The table gives densities of states near the Fermi level of 6 crystals that contain ruthenium. These are calculated values, obtained with PBE in GPAW. Before these calculations, the structures were relaxed with rev-vdW-DF2. Note on the mass column: it is taken from the formula and was not calculated.

<table>
<tr><th>crystal</th><th>structure</th><th>DOS within 0.2 eV of the Fermi level (states/eV per atom)</th><th>mean atomic mass (u)</th></tr>
<tr><td>RuPI</td><td>P-6m2</td><td>1.2</td><td>86.31</td></tr>
<tr><td>Ru2I3Cl3</td><td>Amm2</td><td>0.7</td><td>86.15</td></tr>
<tr><td>RuPbN2</td><td>R3m</td><td>0.6</td><td>84.07</td></tr>
<tr><td>BaRuN2</td><td>R3m</td><td>0.6</td><td>66.60</td></tr>
<tr><td>CaRuN2</td><td>R3m</td><td>0.4</td><td>42.29</td></tr>
<tr><td>RuSnN2</td><td>R3m</td><td>0.4</td><td>61.95</td></tr>
</table>

In most cases, a higher density of states near the Fermi level goes with a higher mean atomic mass.